**Computed work function, mean nearest-neighbour distance and density of states near the Fermi level for films with (110) faces that contain iron**

The table lists the work function, mean nearest-neighbour distance and density of states near the Fermi level of 10 films with (110) faces that contain iron, all calculated with r2SCAN in the unnamed plane-wave code.

```
crystal         crystal structure                     film  work function (eV)  mean nearest-neighbour distance (Å)  DOS within 0.2 eV of the Fermi level (states/eV per atom)
Al5Fe3(110)                P4/mmm                    4.1 Å               4.404                               2.5185                                                        0.5
TiFe(110)                       –   8 Å, Fe at the surface               4.610                               2.4678                                                        0.8
Ti2FeCo(110)                    –   8 Å, Co at the surface               4.471                               2.4605                                                        0.5
Fe3Co5Ag2(110)                  –  10 Å, Ag at the surface               4.639                               2.4308                                                        0.5
FeCo(110)               CsCl type                   10.0 Å               4.935                               2.4235                                                        0.4
FeNi(110)                  P4/mmm                    3.5 Å               4.559                               2.4214                                                        1.0
Fe3Co5Pt2(110)                  –  10 Å, Pt at the surface               5.220                               2.4143                                                        0.6
Al2Fe3Co5(110)                  –  10 Å, Al at the surface               4.720                               2.4038                                                        0.3
Fe3Co5Mo2(110)                  –  10 Å, Mo at the surface               4.773                               2.4031                                                        0.6
FeSi(110)               CsCl type                    9.7 Å               4.976                               2.3304                                                        0.4
```

- The work function and the mean nearest-neighbour distance mostly move in opposite directions in this table.
- One exception involves Fe3Co5Ag2(110) and FeNi(110). Although Fe3Co5Ag2(110) has the larger work function, with 4.639 eV against 4.559 eV, its mean nearest-neighbour distance of 2.4308 Å is larger than that of FeNi(110), 2.4214 Å.
- The comparison of FeCo(110) with Al2Fe3Co5(110) gives a further counterexample. Here FeCo(110) has the larger work function (4.935 eV against 4.720 eV), and its mean nearest-neighbour distance nonetheless is larger (2.4235 Å against 2.4038 Å).
- The work function ranges from 4.404 eV for Al5Fe3(110) to 5.220 eV for Fe3Co5Pt2(110).